# Transverse speed of sound, lattice parameter c and heat capacity at 300 K for a set of crystals of space group R-3m that contain boron

Below you will find 10 crystals of space group R-3m that contain boron with their transverse speed of sound, lattice parameter c and heat capacity at 300 K, all of them computed with PBEsol in Quantum ESPRESSO 7.5.

<table>
<tr><th>crystal</th><th>transverse speed of sound (km/s)</th><th>c (Å)</th><th>isobaric heat capacity at 300 K (J/(K·mol of atoms))</th></tr>
<tr><td>Ta2AlB6</td><td>4.29</td><td>10.0716</td><td>16.38</td></tr>
<tr><td>Ta2NbB6</td><td>4.58</td><td>9.8663</td><td>16.65</td></tr>
<tr><td>TaAl2B6</td><td>4.77</td><td>10.1505</td><td>16.19</td></tr>
<tr><td>TaV2B6</td><td>5.46</td><td>9.3403</td><td>15.94</td></tr>
<tr><td>Ti2TaB6</td><td>5.97</td><td>9.6530</td><td>15.25</td></tr>
<tr><td>HfTi2B6</td><td>6.07</td><td>9.8792</td><td>15.13</td></tr>
<tr><td>Ti2NbB6</td><td>6.84</td><td>9.6662</td><td>15.21</td></tr>
<tr><td>Sc2ZrB6</td><td>6.95</td><td>10.4830</td><td>16.22</td></tr>
<tr><td>TiV2B6</td><td>7.23</td><td>9.1456</td><td>15.02</td></tr>
<tr><td>Ti2VB6</td><td>7.36</td><td>9.3544</td><td>14.80</td></tr>
</table>

- The transverse speed of sound and the heat capacity at 300 K mostly move in opposite directions here: when the transverse speed of sound is higher, the heat capacity at 300 K tends to be lower.
- This does not hold for Sc2ZrB6 and Ti2TaB6. Although Sc2ZrB6 has a higher transverse speed of sound, 6.95 km/s against 5.97 km/s, its heat capacity at 300 K of 16.22 J/(K·mol of atoms) is higher than the 15.25 J/(K·mol of atoms) of Ti2TaB6.
- The 5 crystals that contain titanium have a mean heat capacity at 300 K of 15.08 J/(K·mol of atoms), the others one of 16.28 J/(K·mol of atoms).